Calculated lattice parameter b and minimum optical phonon frequency for crystals of space group F222

I ran PET-OMAD-S calculations in UPET 0.3.1 for 7 crystals of space group F222, and the table collects the resulting lattice parameter b and minimum optical phonon frequency.

```
crystal      b (Å)  min. optical phonon at Γ (cm⁻¹)
TiVSi4      8.0492                            184.5
TaNbSi4     8.3185                            157.8
ZrTaSi4     8.4043                            147.0
HfNbSi4     8.4001                            142.4
HfTaSi4     8.3906                            125.6
ZrTiSi2Ge2  8.5610                            116.4
Sc2Ta2GaAs  8.8260                             73.0
```

If you compare lattice parameters b and minimum optical phonon frequencies, the crystals with the larger lattice parameters b mostly have the lower minimum optical phonon frequencies. An example that does not fit is ZrTaSi4 against HfTaSi4: 8.4043 Å against 8.3906 Å in lattice parameter b, but 147.0 cm⁻¹ against 125.6 cm⁻¹ in minimum optical phonon frequency, so the minimum optical phonon frequency of ZrTaSi4 is higher. At the top end of the minimum optical phonon frequency column sits TiVSi4 with 184.5 cm⁻¹. At the bottom end sits Sc2Ta2GaAs with 73.0 cm⁻¹.